**Electron affinity, ionisation energy and minimum direct gap calculated for films that contain antimony**

A table of 14 films that contain antimony is given below, with the electron affinity, ionisation energy and minimum direct gap of each. These quantities were computed with PBEsol, and CP2K 2026.2 was used for the calculations. For the relaxation of the crystal structures, which was done before these calculations, r2SCAN had been used.

```
crystal             crystal structure    film  electron affinity (eV)  ionisation energy (eV)  minimum direct gap (eV)
BaSrCa2Sb2O(100)                 I4mm   4.8 Å                     1.5                   2.409                     0.88
SrCaSb(100)                    I4/mmm   4.8 Å                     2.1                   2.421                     0.35
BaCdSbF(100)                   P4/nmm   6.8 Å                     2.8                   3.174                     0.44
Al4GaSb2As3(11-20)                R3m   4.2 Å                     3.7                   5.376                     1.74
Al4GaSb5(100)                    Imm2   4.4 Å                     3.8                   5.195                     1.42
Ga2SbAs(11-20)                   P3m1   4.2 Å                     3.8                   5.297                     1.47
Al3SbPN(010)                       Cm   3.6 Å                     3.9                   5.591                     2.00
Al2SbAs(11-20)                   P3m1  10.4 Å                     3.9                   4.947                     1.27
Ge2Sb2Te5(010)                     Cm   6.0 Å                     3.9                   4.665                     0.80
Ga2BSbAs2(11-20)                 P3m1   3.9 Å                     3.9                   5.170                     1.45
Al3Ga2Sb4P(11-20)                 R3m   8.5 Å                     4.2                   4.902                     1.14
Al2InSb3(100)                   I-4m2  11.1 Å                     4.2                   4.693                     0.85
AlGa4Sb2As3(11-20)                R3m   6.2 Å                     4.7                   4.832                     0.28
LiSbO3(11-20)                     R-3   5.2 Å                     5.2                   7.098                     1.91
```

The minimum direct gap ranges from 0.28 eV for AlGa4Sb2As3(11-20) to 2.00 eV for Al3SbPN(010). As a rule, crystals with a larger minimum direct gap are seen to have a higher ionisation energy as well, although there are exceptions. Not all crystals follow the trend, as BaSrCa2Sb2O(100) and AlGa4Sb2As3(11-20) show. The minimum direct gap is larger for BaSrCa2Sb2O(100) (0.88 eV versus 0.28 eV), but the ionisation energy of BaSrCa2Sb2O(100), 2.409 eV, is lower than that of AlGa4Sb2As3(11-20), 4.832 eV.